Maximum atomic spin moment and maximum gap near the Fermi level of point defects in crystals that contain chlorine

This entry collects calculated values of the maximum atomic spin moment and maximum gap near the Fermi level for 7 point defects in crystals that contain chlorine. All calculations were carried out in SIESTA at the LDA level. The crystal structures had been relaxed with PBE+D3(BJ) before these calculations were performed.

```
crystal    crystal structure                                             defect  max. spin moment of an atom (μB)  max. gap near the Fermi level (eV)
MgCl2              CdI2 type                         Au-doped, cell of 27 atoms                             0.403                                3.00
Mg3Cl5F                 P3m1                  Cl interstitial, cell of 37 atoms                             0.488                                3.48
HfNCl                   R-3m  12.5% O, +1.6% biaxial strain in the (0001) plane                             0.330                                2.24
HfTiCl8                   P2         Cl vacancy (site 3 of 4), cell of 29 atoms                             0.786                                2.27
ZrHfN2Cl2                R3m                  Zr interstitial, cell of 25 atoms                             1.216                                1.80
CaMgCl4                 C2/m                          O-doped, cell of 36 atoms                             0.689                                4.19
HfCl4                   P2/c         Cl vacancy (1-fold site), cell of 29 atoms                             0.394                                2.66
```

The maximum gap near the Fermi level ranges from 1.80 eV for the Zr interstitial in ZrHfN2Cl2 to 4.19 eV for O-doped CaMgCl4. The maximum atomic spin moment does not appear to follow the maximum gap near the Fermi level in any systematic way for the crystals listed here.

For the subset of 3 crystals that contain magnesium, the average maximum gap near the Fermi level amounts to 3.56 eV, whereas the other crystals give an average of 2.24 eV. For HfNCl with 12.5% O and the Cl vacancy in HfTiCl8 the maximum gap near the Fermi level is nearly identical (2.24 eV and 2.27 eV), while the maximum atomic spin moment differs noticeably (0.330 μB and 0.786 μB).